Computed lattice parameter a and formation energy for crystals of space group P3m1 that contain carbon

For this sheet I ran MS-PBEl calculations in VASP 6.6.1 on 9 crystals of space group P3m1 that contain carbon. The table gives the resulting lattice parameter a and formation energy. I did not calculate the mean atomic mass. It is fixed by the chemical formula alone.

| crystal | a (Å) | formation energy (eV/atom) | mean atomic mass (u) |
|---|---|---|---|
| V3WSi2C2 | 3.007 | -0.3695 | 52.1 |
| TiTaSi2C4 | 3.221 | -0.0584 | 41.6 |
| TiMoSiC3 | 3.183 | 0.1732 | 34.7 |
| TiCrSiC3 | 3.183 | 0.1254 | 27.3 |
| V3Ga2WC2 | 2.957 | -0.4085 | 62.5 |
| V3Al2WC2 | 2.933 | -0.4119 | 51.8 |
| TaNbSi2C4 | 3.227 | 0.0457 | 47.3 |
| TaWSi2C4 | 3.166 | 0.1863 | 58.6 |
| TiWSiC3 | 3.182 | 0.1822 | 49.3 |

The mean atomic mass and the lattice parameter a tend to move in opposite directions: where the mean atomic mass is higher, the lattice parameter a is mostly smaller. The tendency does not hold for TaNbSi2C4 and TiCrSiC3: although the mean atomic mass of TaNbSi2C4 (47.3 u) is higher than that of TiCrSiC3 (27.3 u), the lattice parameter a of TaNbSi2C4 (3.227 Å) is larger than that of TiCrSiC3 (3.183 Å).

Split into two groups, the table gives a mean lattice parameter a of 2.966 Å for the 3 crystals that contain vanadium and 3.194 Å for all others. I find the largest lattice parameter a for TaNbSi2C4 (3.227 Å) and the smallest for V3Al2WC2 (2.933 Å).